We calculated the formation energy, mean nearest-neighbour distance and density of 7 crystals of space group I4/m with LDA, using CP2K, and collect the results here. Only the mean atomic mass is not a calculated result. It is obtained from the chemical formula.

```
crystal	formation energy (eV/atom)	mean nearest-neighbour distance (Å)	density (g/cm³)	mean atomic mass (u)
Mg5TeS4	-1.32	2.538	3.30	38
YSc4N5	-2.32	2.194	4.88	34
Ga2Te5	-0.22	2.692	6.16	111
In2Te5	-0.21	2.843	6.27	124
Tl2Te5	-0.03	2.914	7.47	150
YIn4N5	-0.46	2.270	8.07	62
Pb5TeS4	-0.53	2.869	8.23	129
```

In this table, Tl2Te5 has the highest formation energy, at -0.03 eV/atom, and YSc4N5 the lowest, at -2.32 eV/atom. On the whole, a higher mean atomic mass goes with a higher formation energy, but not in every case. Compare Pb5TeS4 and Ga2Te5. The mean atomic mass is higher for Pb5TeS4 (129 u against 111 u), but the formation energy of Pb5TeS4 is lower (-0.53 eV/atom against -0.22 eV/atom), contrary to the trend. Along Ga2Te5 -0.22 eV/atom, In2Te5 -0.21 eV/atom, Tl2Te5 -0.03 eV/atom, where one element moves down its group and the rest stays the same, the formation energy goes up at every step.